Point defects in crystals that contain selenium and their calculated distance to the site's neighbours and maximum atomic spin moment

Calculations with PBEsol in VASP give the distance to the site's neighbours and maximum atomic spin moment for the 7 point defects in crystals that contain selenium in the table below.

```
crystal,crystal structure,defect,mean distance to neighbours (Å),max. spin moment of an atom (μB)
In2CdSe4,P-42m,"P-doped, cell of 28 atoms",2.5211,0.293
CdSe,zinc blende,25% Mn,2.5026,4.205
Mg5SeS4,I-4m2,12.5% P,2.5251,0.293
Mo2TeSeS2,–,"25% Fe, sheet",2.4086,1.729
Al2Se3,Cc,"As-doped, cell of 30 atoms",2.4017,0.323
Sn3Se5S,–,"Sb-doped, sheet, cell of 27 atoms",2.8954,0.138
Be2GaCuSe4,I-42m,"Co-doped, cell of 32 atoms",2.3306,1.670
```

- If we compare two crystals, the one with the larger distance to the site's neighbours will in most cases have the smaller maximum atomic spin moment.
- CdSe with 25% Mn and As-doped Al2Se3 go against this. Although CdSe with 25% Mn has the larger distance to the site's neighbours of the two (2.5026 Å and 2.4017 Å), its maximum atomic spin moment of 4.205 μB is larger than the 0.323 μB of As-doped Al2Se3.
- A similar distance to the site's neighbours does not guarantee a similar maximum atomic spin moment. CdSe with 25% Mn has 2.5026 Å and Mg5SeS4 with 12.5% P has 2.5251 Å, but their maximum atomic spin moments are 4.205 μB and 0.293 μB.
- Splitting the table in two, we find a mean distance to the site's neighbours of 2.6097 Å for the 3 crystals that contain sulfur and of 2.4390 Å for the rest.